### A table of films with (100) faces that contain ruthenium with surface energy, work function and mean nearest-neighbour distance

We ran r2SCAN in the unnamed code on 10 films with (100) faces that contain ruthenium. What came out is the surface energy, work function and mean nearest-neighbour distance you see in the table.

```
crystal         crystal structure    film  surface energy (J/m²)  work function (eV)  mean nearest-neighbour distance (Å)
CaRuO3(100)                  Pnma   8.3 Å                  1.441                 4.4                                 2.00
In3Ru(100)               P4_2/mnm  10.5 Å                  1.533                 4.1                                 2.67
Al4CuRu(100)                 I422   5.9 Å                  1.814                 4.1                                 2.46
Zn3Ru(100)                 I4/mmm   9.3 Å                  1.864                 4.5                                 2.56
Ru2SiGe(100)                 P2_1  14.4 Å                  1.938                 4.6                                 2.42
V2CoRuGe2(100)             Pmn2_1   5.7 Å                  1.965                 4.6                                 2.35
Al2Ru(100)                   Fddd   3.5 Å                  2.356                 3.8                                 2.35
Al3CoRu2(100)                Cmmm   8.3 Å                  2.483                 4.8                                 2.52
PtRu3(100)                   Imm2   5.4 Å                  3.013                 4.8                                 2.51
IrRu2(100)                   Immm   5.4 Å                  3.111                 4.8                                 2.53
```

Average the work function over the 3 crystals that contain aluminium. You get 4.2 eV. Over the rest, 4.5 eV. Now compare the work function with the surface energy. A larger work function mostly comes with a higher surface energy. But look at CaRuO3(100) and Al2Ru(100). CaRuO3(100) has the larger work function, 4.4 eV against 3.8 eV. Yet its surface energy is lower: 1.441 J/m² against 2.356 J/m².